### Lead-doped crystals and their maximum gap near the Fermi level, substitution energy and distance to the site's neighbours

We used VASP with PBEsol to calculate the maximum gap near the Fermi level, substitution energy and distance to the site's neighbours of 18 lead-doped crystals. The table shows the values.

| crystal | crystal structure | defect | max. gap near the Fermi level (eV) | substitution energy (eV) | mean distance to neighbours (Å) |
|---|---|---|---|---|---|
| MgZnAl4O8 | F-43m | Pb-doped, cell of 28 atoms | 1.6 | 7.933 | 2.254 |
| Cs3Sb2Cl9 | P321 | Pb-doped, cell of 28 atoms | 2.2 | 0.282 | 2.761 |
| Li3AlGa2O6 | C2/m | Pb-doped, cell of 48 atoms | 3.0 | 7.510 | 2.387 |
| Al2GaInN4 | P-42m | Pb-doped, cell of 32 atoms | 1.0 | 3.698 | 2.273 |
| SrTiO3 | cubic perovskite | Pb-doped, cell of 35 atoms | 1.8 | 4.410 | 2.778 |
| AlP | zinc blende | Pb-doped, cell of 32 atoms | 1.1 | 2.538 | 2.655 |
| YCuO2 | R-3m | Pb-doped, cell of 28 atoms | 1.6 | 1.080 | 2.338 |
| LaYO3 | P3m1 | Pb-doped, cell of 30 atoms | 2.9 | 7.011 | 2.281 |
| ScAlIn2O6 | R3 | Pb-doped, cell of 40 atoms | 1.4 | 7.449 | 2.311 |
| YGaN2 | P-4m2 | Pb-doped, cell of 32 atoms | 0.5 | 4.478 | 2.238 |
| BaSnO3 | cubic perovskite | Pb-doped, cell of 35 atoms | 0.8 | 4.228 | 2.936 |
| LaBiO3 | R3c | Pb-doped, cell of 30 atoms | 2.5 | 1.222 | 2.388 |
| Ga4SnO8 | C2/m | Pb-doped, cell of 26 atoms | 0.9 | 3.953 | 2.144 |
| Al2GaN3 | Cm | Pb-doped, cell of 36 atoms | 1.7 | 6.390 | 2.242 |
| Y2MgS4 | spinel | Pb-doped, cell of 28 atoms | 0.9 | 5.134 | 2.796 |
| Sc3InN4 | R-3m | Pb-doped, cell of 32 atoms | 0.4 | 2.345 | 2.317 |
| Al3Ga2InN6 | P3m1 | Pb-doped, cell of 36 atoms | 0.5 | 5.626 | 2.291 |
| LaCuSeO | P4/nmm | Pb-doped, cell of 32 atoms | 1.7 | 5.621 | 2.415 |

The largest maximum gap near the Fermi level in the table is that of Pb-doped Li3AlGa2O6, 3.0 eV. The smallest is that of Pb-doped Sc3InN4, 0.4 eV. The distance to the site's neighbours and the maximum gap near the Fermi level show no clear relation in this table. With almost equal distances to the site's neighbours (2.281 Å and 2.311 Å), Pb-doped LaYO3 and Pb-doped ScAlIn2O6 still differ in maximum gap near the Fermi level: 2.9 eV against 1.4 eV. The defects are neutral. Their energies are for atoms exchanged with the pure elements.